**Calculated density, formation energy and volume per atom: crystals that contain germanium**

The following 19 crystals that contain germanium are listed with their density, formation energy and volume per atom, as calculated in UPET with PET-OMAD-S. The mean atomic mass is not a calculated result. It follows from the formula. These calculations do not show whether all of these crystals can be made. Some exist only on paper.

| crystal | structure | density (g/cm³) | formation energy (eV/atom) | volume per atom (Å³) | mean atomic mass (u) |
|---|---|---|---|---|---|
| Sc2GeTe2Se2 | Pmm2 | 5.353 | -0.9863 | 25.51 | 82.24 |
| Si2GeN4 | P2_1/m | 3.955 | -0.8957 | 11.09 | 26.40 |
| Hf3Ge2 | P4/mbm | 12.308 | -0.7739 | 18.37 | 136.15 |
| La2Sc2SiGe | I4mm | 5.282 | -0.6610 | 24.54 | 78.07 |
| Si5Ge7N16 | P1 | 4.463 | -0.6429 | 11.60 | 31.18 |
| SiGe4SnN8 | Pm | 5.192 | -0.2465 | 12.55 | 39.24 |
| InGeSbSe4 | I-4m2 | 6.008 | -0.2426 | 24.68 | 89.30 |
| GeSb2Se4 | I-4m2 | 5.932 | -0.1660 | 25.27 | 90.29 |
| SrHfCu8Ge2 | Cmmm | 8.777 | -0.1432 | 14.50 | 76.64 |
| Si4GeC5 | P3m1 | 3.820 | -0.1319 | 10.65 | 24.50 |
| Si7Ge | Cm | 2.751 | 0.0064 | 20.31 | 33.65 |
| Ge7Sn | P-43m | 5.375 | 0.0277 | 24.22 | 78.39 |
| SiGe2Sn | I-42d | 4.942 | 0.0370 | 24.53 | 73.01 |
| Si4Ge3Sn | P-43m | 4.131 | 0.0667 | 22.56 | 56.12 |
| Si2GeSn3 | Imm2 | 4.909 | 0.1143 | 27.34 | 80.82 |
| Ge3P4 | Fd-3m | 4.269 | 0.1976 | 18.99 | 48.83 |
| Si5GeC2 | I-42m | 3.330 | 0.2170 | 14.78 | 29.63 |
| TaSi5Ge6 | P-4m2 | 4.811 | 0.2344 | 21.78 | 63.10 |
| TaWGe | P3m1 | 14.280 | 0.2566 | 16.95 | 145.81 |

Of the crystals listed, TaWGe has the highest density and Si7Ge the lowest. Mean atomic mass and density tend to rise together: where mean atomic mass is higher, density is mostly higher. The tendency does not hold for Sc2GeTe2Se2 and SrHfCu8Ge2. Although the mean atomic mass of Sc2GeTe2Se2 (82.24 u) is higher than that of SrHfCu8Ge2 (76.64 u), its density (5.353 g/cm³) is lower than that of SrHfCu8Ge2 (8.777 g/cm³). Sc2GeTe2Se2 is less dense than SrHfCu8Ge2 although its atoms are heavier. Its volume per atom is 25.51 Å³, against 14.50 Å³ for SrHfCu8Ge2. Since density is mean atomic mass divided by volume per atom, this accounts for the difference. The 11 crystals that contain silicon have a mean density of 4.326 g/cm³, the others one of 7.788 g/cm³.